We calculated the substitution energy and distance to the site's neighbours of 16 antimony-doped crystals with SevenNet-0+D3(BJ) in SevenNet 0.13.0 and list the results below.

| crystal | crystal structure | defect | substitution energy (eV) | mean distance to neighbours (Å) |
|---|---|---|---|---|
| Sn2SeS3 | P3m1 | Sb-doped, cell of 36 atoms | 0.8 | 2.6002 |
| SiC | I-4m2 | Sb-doped, +0.5% biaxial strain in the (001) plane, cell of 32 atoms | 3.2 | 2.0833 |
| WTeSe | P6_3mc | Sb-doped, cell of 24 atoms | 1.1 | 2.7142 |
| GaAs | zinc blende | Sb-doped, cell of 32 atoms | 1.3 | 2.6740 |
| ZrTi2Pb3O9 | Pmm2 | Sb-doped, cell of 30 atoms | 0.4 | 2.5685 |
| Ga2TeSe | P3m1 | Sb-doped, cell of 48 atoms | 1.1 | 2.6058 |
| Ga4TeSeS2 | P3m1 | Sb-doped, cell of 32 atoms | 0.8 | 2.6156 |
| GaInTeSe | P3m1 | Sb-doped, cell of 32 atoms | 0.7 | 2.6098 |
| TiSn2Se3S3 | P3m1 | Sb-doped, cell of 36 atoms | 0.7 | 2.6492 |
| ZnS | P6_3mc | Sb-doped, cell of 32 atoms | 3.0 | 2.5138 |
| GaIn3Te2Se2 | P3m1 | Sb-doped, cell of 32 atoms | 0.8 | 2.6641 |
| BaCd2TeC | P3m1 | Sb-doped, cell of 30 atoms | 1.1 | 3.1842 |
| ZrSe2 | CdI2 type | Sb-doped, +0.75% biaxial strain in the (0001) plane, cell of 27 atoms | 1.9 | 2.9126 |
| Si3Ge3N8 | Imm2 | Sb-doped, cell of 28 atoms | 2.4 | 2.0860 |
| CdHgSeS | R3m | Sb-doped, −1.5% biaxial strain in the (0001) plane, cell of 28 atoms | 0.2 | 2.6620 |
| In4TeSe2S | P3m1 | Sb-doped, cell of 32 atoms | 1.0 | 2.7932 |

Across the table, the substitution energy varies without evident dependence on the distance to the site's neighbours. No crystal in the table exceeds Sb-doped SiC in substitution energy, at 3.2 eV, and none falls below Sb-doped CdHgSeS, at 0.2 eV. The 10 crystals that contain selenium have a mean substitution energy of 0.9 eV, the others one of 1.9 eV. Each defect is neutral, and its energy counts atoms as exchanged with the pure elements.